Crystals that contain tin: longitudinal speed of sound, Poisson's ratio and Debye temperature

This table covers 9 crystals that contain tin and gives longitudinal speed of sound, Poisson's ratio and Debye temperature for each. The values come from rigid-ion Morse calculations run in LAMMPS.

| crystal | longitudinal speed of sound (km/s) | Poisson's ratio | elastic Debye temperature (K) |
|---|---|---|---|
| Ba2SrSn3O9 (P-3m1) | 6.34 | 0.252 | 502.56 |
| Mg4TiSnO8 (F-43m) | 7.50 | 0.321 | 573.04 |
| Ti3SnO8 (C222) | 7.85 | 0.323 | 586.91 |
| SiGeSn2O8 (P2/m) | 8.27 | 0.282 | 693.23 |
| Ba2CaSn3O9 (P-3m1) | 6.46 | 0.256 | 511.77 |
| Si2GeSnO8 (P-1) | 9.13 | 0.284 | 786.24 |
| SnSiO4 (F-43m) | 7.05 | 0.389 | 357.87 |
| BaSr2Zr2SnO9 (Cmmm) | 7.15 | 0.260 | 555.81 |
| BaSr2Ti2SnO9 (P3m1) | 6.98 | 0.263 | 560.73 |

Si2GeSnO8 has the highest Debye temperature in the table, 786.24 K. SnSiO4 has the lowest Debye temperature, 357.87 K. Where the Debye temperature is higher, the longitudinal speed of sound is mostly higher too. Compare Ba2CaSn3O9 with SnSiO4. The Debye temperature is 511.77 K for Ba2CaSn3O9 and 357.87 K for SnSiO4. The longitudinal speed of sound is 6.46 km/s and 7.05 km/s. So Ba2CaSn3O9 has the higher Debye temperature and yet the lower longitudinal speed of sound.